**Density, minimum optical phonon frequency and elastic constant C13 of crystals of space group R-3m**

The table below lists the density, minimum optical phonon frequency and elastic constant C13 of 8 crystals of space group R-3m, all calculated with PBEsol in VASP.

```
crystal   density (g/cm³)  min. optical phonon at Γ (cm⁻¹)  C13 (GPa)
InOF                 6.99                              112        137
LuZrN2               9.92                              144        127
Mg2Pt3O8             8.31                              134         86
MgZrN2               5.27                              169         72
InAgS2               6.22                               76         63
RbLuF4               5.87                               64         34
CaAs2C               2.85                               89         27
K4PdPt               3.50                               37         11
```

The elastic constant C13 is highest for InOF, at 137 GPa, and lowest for K4PdPt, at 11 GPa. Crystals with a higher density tend to have a higher elastic constant C13 as well, though the trend is not strict. This does not hold for LuZrN2 and InOF: the density of LuZrN2 is higher (9.92 g/cm³ compared with 6.99 g/cm³), but its elastic constant C13 is lower, 127 GPa against 137 GPa.